We run PET-MAD-S 1.6 calculations in UPET 0.3.1 on 9 point defects in crystals that contain cadmium and collect their change in volume per atom and distance to the site's neighbours in the table below.

| crystal | crystal structure | defect | change in volume (%) | mean distance to neighbours (Å) |
|---|---|---|---|---|
| Na5Cd2As3 | I4/mmm | 20% Ba | 11.95 | 3.40 |
| CdPb3Te4 | R-3m | Sb-doped, cell of 32 atoms | 0.66 | 3.13 |
| CdS | NiAs type | Se-doped, cell of 36 atoms | 0.72 | 2.80 |
| MgCdSi2As4 | I-4 | Te-doped, cell of 40 atoms | 1.49 | 2.74 |
| Cd5HgSe4S2 | P3m1 | 20% In | 2.09 | 2.62 |
| ZnCd2Se3 | P3m1 | Li-doped, cell of 36 atoms | 0.45 | 2.60 |
| ZnCd5Hg2Se8 | Cm | S-doped, cell of 32 atoms | -0.84 | 2.57 |
| CdZnS2 | P3m1 | Hg-doped, cell of 32 atoms | 0.16 | 2.53 |
| Mg2BeCd2Te5 | R3m | S-doped, cell of 30 atoms | -2.55 | 2.52 |

When the change in volume per atom goes up, the distance to the site's neighbours mostly goes up with it. Take Cd5HgSe4S2 with 20% In and Sb-doped CdPb3Te4. The change in volume per atom of Cd5HgSe4S2 with 20% In is larger, 2.09 % against 0.66 %, but its distance to the site's neighbours, 2.62 Å, is smaller than that of Sb-doped CdPb3Te4, 3.13 Å. Among these crystals, 3 contain zinc. Their distance to the site's neighbours averages 2.57 Å, compared with 2.87 Å for the others.